## Calculated bulk modulus and longitudinal speed of sound of crystals of space group Immm

The table lists the bulk modulus and longitudinal speed of sound of 11 crystals of space group Immm, which I calculated with MACE-MPA-0 in MACE 0.3.16. The mean atomic mass requires no calculation beyond the formula itself.

```
crystal,mean atomic mass (u),bulk modulus (GPa),longitudinal speed of sound (km/s)
Ba2Sn3,126.16,29,2.84
Ni2Au,104.79,158,4.16
Nb2PtSi2,87.41,251,6.33
Fe3Pd,68.49,166,5.34
Ir3RuO8,67.14,256,6.04
Co3Cu2,60.78,168,5.57
HfNb3O8,48.77,224,7.05
Co4NiSi10,38.35,192,7.65
MgMn3F8,28.43,84,5.94
Li9SbAs2,27.84,40,5.13
NaLi5MnCl8,26.42,29,4.81
```

The bulk modulus and the longitudinal speed of sound tend to go together: a higher bulk modulus mostly comes with a higher longitudinal speed of sound. This does not hold for Ir3RuO8 and Co4NiSi10. With 256 GPa against 192 GPa, Ir3RuO8 has the higher bulk modulus, yet its longitudinal speed of sound is lower: 6.04 km/s against 7.65 km/s. I also see the tendency broken for Ni2Au against Li9SbAs2. With 158 GPa, Ni2Au has a higher bulk modulus than Li9SbAs2 (40 GPa), while its longitudinal speed of sound (4.16 km/s) is lower than that of Li9SbAs2 (5.13 km/s). The longitudinal speed of sound ranges from 2.84 km/s for Ba2Sn3 to 7.65 km/s for Co4NiSi10.